Band gaps for a set of crystals with the wurtzite structure

We report calculated band gaps for 11 crystals with the wurtzite structure. Calculations used PBE in GPAW. The calculations used structures relaxed at the LDA level. Mean atomic masses are derived from the formulae and do not result from the calculations.

| crystal | mean atomic mass (u) | band gap (eV) |
|---|---|---|
| BN | 12.4 | 5.406 |
| BiSb | 165.4 | 0.000 |
| AlAs | 51.0 | 1.734 |
| AlSb | 74.4 | 1.100 |
| GaN | 41.9 | 2.144 |
| GaSb | 95.7 | 0.223 |
| AlN | 20.5 | 4.299 |
| AlP | 29.0 | 1.974 |
| CdSe | 95.7 | 0.728 |
| CdTe | 120.0 | 0.893 |
| TaN | 97.5 | 0.000 |

The data show a general trend of mean atomic mass falling with increasing band gap. CdTe deviates from this trend: its band gap (0.893 eV) exceeds that of GaSb (0.223 eV), yet its mean atomic mass (120.0 u) is higher than that of GaSb (95.7 u). For the subset of 4 crystals that contain nitrogen, the mean band gap is 2.962 eV. For the remaining crystals it is 0.950 eV. For AlN 4.299 eV, AlP 1.974 eV, AlAs 1.734 eV, AlSb 1.100 eV, where a single element is replaced by its heavier homologue, the band gap falls at every step.